We calculated the minimum direct gap, formation energy and mean nearest-neighbour distance of 14 crystals that contain germanium with r2SCAN+rVV10, using VASP, and collect the values below. The mean atomic mass listed here is derived from the formula rather than calculated.

```
crystal	structure	minimum direct gap (eV)	mean atomic mass (u)	formation energy (eV/atom)	mean nearest-neighbour distance (Å)
GeH2	P2_12_12_1	1.601	24.88	0.38	1.65
MgGeN2	P3m1	0.572	31.24	-0.59	1.88
Si11Ge	C2	0.837	31.80	0.00	2.35
Ca3GeO	Pm-3m	0.216	41.77	-1.77	2.55
WGeO4	Pnna	1.464	53.41	-1.96	1.86
SiGe3	P3m1	0.348	61.49	0.03	2.42
Lu2Ge2O5	P-3m1	0.983	63.91	-2.29	2.26
Sc4GeTe6S	P-3m1	0.875	87.51	-1.24	2.85
Ge3PbSe4	Pm	1.109	92.62	-0.30	2.59
GeSb2Te3S	R3m	0.426	104.43	-0.15	2.90
Ge2Sb4Te5Se3	Cm	0.517	107.66	-0.14	2.90
InGe2SbTe5	P3m1	0.691	113.32	-0.15	2.95
InGeSbTe4	R3m	0.802	117.09	-0.19	2.95
GeBi2Sb2Te7	P3m1	0.571	135.61	-0.17	3.03
```

The mean atomic mass and the mean nearest-neighbour distance tend to move together. Where the mean atomic mass is higher, the mean nearest-neighbour distance is mostly larger too. Lu2Ge2O5 and Ca3GeO go against this tendency. Lu2Ge2O5 has the higher mean atomic mass (63.91 u against 41.77 u), yet its mean nearest-neighbour distance, 2.26 Å, is smaller than that of Ca3GeO, 2.55 Å.